# Computed Debye temperature and formation energy for crystals of space group R3m

Calculations with MACE-MPA-0 in MACE provided the Debye temperature and formation energy of 9 crystals of space group R3m, which are listed in the table below.

| crystal | elastic Debye temperature (K) | formation energy (eV/atom) |
|---|---|---|
| CuAg3SO | 117 | -0.1982 |
| AlIn3Sb3N | 188 | -0.0358 |
| BiSb6As | 145 | 0.0148 |
| Mg3Zn4O7 | 468 | -2.0736 |
| CuGeSbSe | 214 | -0.1138 |
| Al4In3As3P4 | 328 | -0.3771 |
| KScPBr | 276 | -1.3329 |
| ZrHf2SnO8 | 500 | -3.0882 |
| Cu2SiGeAs2S2 | 300 | -0.2555 |

The table shows a tendency for the formation energy to be lower in crystals whose Debye temperature is higher. AlIn3Sb3N and CuAg3SO run against this tendency. AlIn3Sb3N has the higher Debye temperature of the two (188 K and 117 K), while its formation energy is higher (-0.0358 eV/atom and -0.1982 eV/atom). A mean formation energy of -1.7867 eV/atom is found for the 3 crystals that contain oxygen, compared with -0.3500 eV/atom for the rest. The formation energy ranges from -3.0882 eV/atom for ZrHf2SnO8 to 0.0148 eV/atom for BiSb6As.